This table holds calculated values of the minimum direct gap, effective hole mass, formation energy and effective electron mass for 20 crystals that contain tellurium. All calculations used PBE and were run in Quantum ESPRESSO.

| crystal | minimum direct gap (eV) | hole mass (mₑ) | formation energy (eV/atom) | electron mass (mₑ) |
|---|---|---|---|---|
| Zn3Te2S (Cm) | 0.6 | 0.2 | −0.527 | 0.103 |
| Zn7Te5Se2 (R3m) | 0.5 | 0.2 | −0.507 | 0.084 |
| Mg5TeSe2S2 (I-4m2) | 2.0 | 0.7 | −1.226 | 0.213 |
| SrMgTeSe (R3m) | 1.8 | 0.4 | −1.412 | 0.169 |
| YBiTeO2 (I4mm) | 1.4 | 0.4 | −1.886 | 0.178 |
| Mg3TeS2 (P3m1) | 1.3 | 0.5 | −1.189 | 0.236 |
| Mg7Te2Se2S3 (Imm2) | 1.9 | 0.6 | −1.193 | 0.216 |
| Mg3ZnTe3Se (R3m) | 1.7 | 0.3 | −0.840 | 0.146 |
| Ga2Tl2Te3Se (Fmm2) | 0.5 | 0.5 | −0.410 | 0.474 |
| Li3TaTe4O12 (P1) | 3.2 | 2.6 | −1.510 | 1.514 |
| Mg5HgTe4Se2 (P3m1) | 0.6 | 0.2 | −0.854 | 0.109 |
| CuAg2TeS3I (Cm) | 0.7 | 0.8 | −0.094 | 0.254 |
| MgTe (wurtzite) | 2.4 | 0.5 | −0.880 | 0.172 |
| Zn4CdTe2S3 (R3m) | 0.3 | 0.2 | −0.601 | 0.103 |
| SrLi3GaTe4 (P-43m) | 0.7 | 0.9 | −0.733 | 0.270 |
| MgZn4Te4Se (Imm2) | 1.2 | 0.2 | −0.583 | 0.098 |
| Mg2Zn3Te4Se (R3m) | 0.6 | 0.3 | −0.642 | 0.110 |
| ZnCd2TeSe2 (P3m1) | 0.5 | 0.2 | −0.571 | 0.056 |
| ZnBeCdTe3 (P3m1) | 1.1 | 0.3 | −0.358 | 0.105 |
| CsLiTeO4 (I-4) | 2.9 | 2.9 | −1.395 | 0.777 |

As a rule, the effective electron mass tends to be larger where the effective hole mass is larger. Against the tendency, the effective electron mass of Mg5TeSe2S2 is smaller than that of Ga2Tl2Te3Se (0.213 mₑ against 0.474 mₑ), even though Mg5TeSe2S2 has the larger effective hole mass (0.7 mₑ against 0.5 mₑ). The effective electron mass ranges from 0.056 mₑ for ZnCd2TeSe2 to 1.514 mₑ for Li3TaTe4O12. The 3 crystals that contain lithium have a mean effective electron mass of 0.854 mₑ, the others one of 0.166 mₑ.